**Crystals of three elements and their calculated formation energy and density of states near the Fermi level**

For 14 crystals of three elements, we calculated the formation energy and density of states near the Fermi level with r2SCAN, using the unnamed code. The results are collected in the table below.

```
crystal            formation energy (eV/atom)  DOS within 0.2 eV of the Fermi level (states/eV per atom)
Pd5PtC2 (C2)                            0.148                                                        0.4
Cu3Ag3Sn2 (P4mm)                        0.134                                                        0.3
AlGaBi2 (P3m1)                          0.002                                                        0.0
TlAuTe2 (I-4m2)                        -0.033                                                        0.6
TiNi2B (Heusler)                       -0.153                                                        0.7
Mn5Al4Ga (P4/mmm)                      -0.256                                                        0.5
NiRu2Si6 (I4/mmm)                      -0.317                                                        0.4
VRuN (I-4m2)                           -0.400                                                        0.8
Ti2Ni3S2 (R-3m)                        -0.507                                                        0.8
HfTaC2 (P-3m1)                         -0.516                                                        0.3
ThCu2Ge2 (I4/mmm)                      -0.520                                                        0.3
Th2AlAu3 (P-6m2)                       -0.694                                                        0.8
Hf2InN (P6_3/mmc)                      -1.135                                                        0.3
Y3MgO (Pm-3m)                          -1.331                                                        0.5
```

The highest formation energy in the table belongs to Pd5PtC2 (0.148 eV/atom), and the lowest to Y3MgO (-1.331 eV/atom). For these crystals, knowing the formation energy says little about the density of states near the Fermi level. The formation energy hardly distinguishes Ti2Ni3S2 from HfTaC2, with -0.507 eV/atom and -0.516 eV/atom. Their densities of states near the Fermi level, however, are 0.8 states/eV per atom and 0.3 states/eV per atom.